For 7 crystals of space group P6/mmm, the density and mean nearest-neighbour distance were calculated with PET-OMAD-S. The program used was UPET 0.3.1. The table below shows the results.

```
crystal   density (g/cm³)  mean nearest-neighbour distance (Å)
TiB2                4.593                                1.949
LuYCo6B4            8.812                                2.182
TiCo6Ge6            8.594                                2.413
HfCo6Ge6            9.749                                2.421
ZrCo6Ge6            8.832                                2.426
AlP2                3.185                                2.505
ZrP2                5.328                                2.531
```

Among these crystals, the density ranges from 3.185 g/cm³ for AlP2 to 9.749 g/cm³ for HfCo6Ge6. Knowing the mean nearest-neighbour distance of a crystal in this table does not tell us much about its density. The mean density is 8.997 g/cm³ for the 4 crystals that contain cobalt and 4.369 g/cm³ for the crystals that do not.